This table covers 10 crystals that contain aluminium. The columns give maximum zone-centre phonon frequency without LO shift, c-axis thermal expansion coefficient at 300 K and minimum optical phonon frequency, calculated with PBEsol using Quantum ESPRESSO 7.5.

| crystal | max. phonon at Γ, no LO shift (cm⁻¹) | c-axis thermal expansion coefficient at 300 K (×10⁻⁶/K) | min. optical phonon at Γ (cm⁻¹) |
|---|---|---|---|
| BaAlSiH (P3m1) | 1237.62 | 20.7 | 146.2 |
| AlBN2 (R3m) | 1023.64 | 0.5 | 301.0 |
| AlBPN (R3m) | 858.88 | 2.6 | 194.9 |
| ScAl2N3 (P3m1) | 765.16 | 2.9 | 117.5 |
| Al2GaN3 (P-3m1) | 763.16 | 8.3 | 170.2 |
| AlBP2 (P-4m2) | 667.16 | 3.4 | 179.7 |
| ScAlInN3 (P3m1) | 663.73 | 9.1 | 131.5 |
| AlBAs2 (R3m) | 631.76 | 3.3 | 85.2 |
| LaAlSi (I4_1md) | 426.35 | 6.7 | 111.8 |
| AlRh (NiAs type) | 370.99 | 2.9 | 99.0 |

Of all entries, BaAlSiH has the largest c-axis thermal expansion coefficient at 300 K (20.7 ×10⁻⁶/K). AlBN2 has the smallest (0.5 ×10⁻⁶/K). No clear pattern links the c-axis thermal expansion coefficient at 300 K to the minimum optical phonon frequency in this set. The mean c-axis thermal expansion coefficient at 300 K is 2.5 ×10⁻⁶/K among the 4 crystals that contain boron. It is 8.4 ×10⁻⁶/K among the others. These results do not tell us whether every crystal here can be made. Some of them exist only on paper.